We ran PBE calculations in the unnamed plane-wave code for 12 nitrogen-doped crystals that contain oxygen. The table shows the resulting maximum atomic spin moment, gap between filled and empty levels and substitution energy.

| crystal | crystal structure | defect | max. spin moment of an atom (μB) | gap between filled and empty levels (eV) | substitution energy (eV) |
|---|---|---|---|---|---|
| MgO | I4/mmm | N-doped, +0.8% biaxial strain in the (001) plane, cell of 54 atoms | 0.534 | 0.000 | 5.980 |
| MgZnO2 | Cm | N-doped, cell of 32 atoms | 0.530 | 0.217 | 5.610 |
| Sr2ZrHfO6 | I4/m | N-doped, cell of 30 atoms | 0.561 | 0.000 | 5.553 |
| Sc2O3 | C2/m | N-doped, cell of 30 atoms | 0.561 | 0.665 | 5.436 |
| TiO2 | P3_121 | N-doped, cell of 27 atoms | 0.561 | 0.423 | 5.407 |
| TiSi2O6 | C2 | N-doped, cell of 36 atoms | 0.504 | 0.583 | 5.339 |
| MgZn2O3 | Pmm2 | N-doped, cell of 48 atoms | 0.506 | 0.209 | 5.244 |
| Al2P3H3O9 | P6_3/m | N-doped, cell of 34 atoms | 0.473 | 0.943 | 5.208 |
| NaTi2BiO6 | C2/m | N-doped, cell of 30 atoms | 0.274 | 0.035 | 5.045 |
| BaTiO3 | Cmm2 | N-doped, +2.4% biaxial strain in the (110) plane, cell of 30 atoms | 0.550 | 0.755 | 4.923 |
| LuGaIn2O6 | R3 | N-doped, cell of 40 atoms | 0.586 | 0.752 | 4.793 |
| Mg3AlGaO6 | R3m | N-doped, cell of 44 atoms | 0.522 | 0.954 | 4.346 |

The substitution energy spans from 4.346 eV for N-doped Mg3AlGaO6 to 5.980 eV for N-doped MgO. Compare the substitution energy and gap between filled and empty levels columns. Mostly, where the substitution energy is higher, the gap between filled and empty levels is smaller. Not all crystals follow it. N-doped Sc2O3 has a higher substitution energy than N-doped NaTi2BiO6, 5.436 eV versus 5.045 eV. Its gap between filled and empty levels, however, is larger: 0.665 eV versus 0.035 eV. Similar substitution energy does not mean similar gap between filled and empty levels. N-doped MgZn2O3 has 5.244 eV and N-doped Al2P3H3O9 has 5.208 eV. But the gap between filled and empty levels is 0.209 eV for N-doped MgZn2O3 and 0.943 eV for N-doped Al2P3H3O9. Defect energies here refer to the pure elements as the source and sink of atoms. The defects are neutral.